### Computed substitution energy, gap between filled and empty levels and maximum atomic spin moment for a set of bismuth-doped crystals that contain tellurium

This table gathers calculated values of the substitution energy, gap between filled and empty levels and maximum atomic spin moment for 7 bismuth-doped crystals that contain tellurium. All of them come from PBEsol calculations run in GPAW.

```
crystal      crystal structure                                                               defect  substitution energy (eV)  gap between filled and empty levels (eV)  max. spin moment of an atom (μB)
CaY2Te2Se2                P2/m                                           Bi-doped, cell of 28 atoms                       3.3                                     0.098                             0.210
MgCdTe2                  P-4m2                                           Bi-doped, cell of 32 atoms                       3.1                                     0.000                             0.143
MgTe                      Imm2  Bi-doped, +0.5% biaxial strain in the (110) plane, cell of 32 atoms                       2.7                                     0.000                             0.185
MgZn2Te3                  Imm2                                           Bi-doped, cell of 30 atoms                       2.1                                     0.339                             0.219
Ba2GeTe2Se2             P2_1/m                                           Bi-doped, cell of 28 atoms                       1.6                                     0.079                             0.216
Ga2TeSe2                I4_1md                                           Bi-doped, cell of 30 atoms                       1.2                                     0.363                             0.266
AlGaTeS2                  Imm2                                           Bi-doped, cell of 30 atoms                       1.2                                     0.400                             0.276
```

Comparing the columns shows that a larger maximum atomic spin moment mostly accompanies a larger gap between filled and empty levels, even if the pattern has exceptions. A counterexample appears with Bi-doped CaY2Te2Se2 and Bi-doped Ba2GeTe2Se2: with 0.098 eV against 0.079 eV, Bi-doped CaY2Te2Se2 has the larger gap between filled and empty levels, and still its maximum atomic spin moment is smaller, at 0.210 μB compared with 0.216 μB.

The defects are neutral, and their energies refer to atoms exchanged with the pure elements.